# Crystals that contain manganese: volume per atom, orbital moment of the most magnetic element and density

The volume per atom, orbital moment of the most magnetic element and density of 15 crystals that contain manganese were obtained from PBEsol calculations run in the unnamed plane-wave code, and the results are tabulated here.

```
crystal   structure  volume per atom (Å³)  orbital moment of the most magnetic element (μB)  density (g/cm³)
BaMnF6         R-3m                13.592                                            -0.023              4.7
MnN          I4/mmm                 8.500                                            -0.003              6.7
MnAlNiIr       Pmmm                12.742                                             0.031             10.8
Mn3CdGe2     P6/mmm                15.742                                             0.014              7.4
MnB2         P6/mmm                 7.409                                             0.008              5.7
MnRuGe     P6_3/mmc                13.180                                             0.019              9.6
SrMnF6         R-3m                12.322                                            -0.023              4.3
MnInPd2     Heusler                15.675                                             0.013             10.1
MnInNiRh       Pmmm                14.208                                             0.018              9.7
MnGaNi     P6_3/mmc                12.123                                             0.008              8.4
SrMnWO6        P312                13.138                                            -0.024              5.9
Mn3ZnGe2     P6/mmm                14.343                                             0.008              7.2
Mn3Sn      P6_3/mmc                13.242                                             0.022              8.9
LaMnGe       P4/nmm                20.434                                             0.017              7.2
MnAlNiAu       Pmmm                13.345                                             0.022             10.5
```

In most cases, a higher orbital moment of the most magnetic element went with a higher density. Mn3Sn and MnInPd2 went against this. With an orbital moment of the most magnetic element of 0.022 μB, Mn3Sn exceeded MnInPd2, at 0.013 μB, yet the density of Mn3Sn was 8.9 g/cm³ and thus lower than the 10.1 g/cm³ of MnInPd2. Of the crystals in the table, MnAlNiIr had the highest orbital moment of the most magnetic element, at 0.031 μB, and SrMnWO6 the lowest, at -0.024 μB.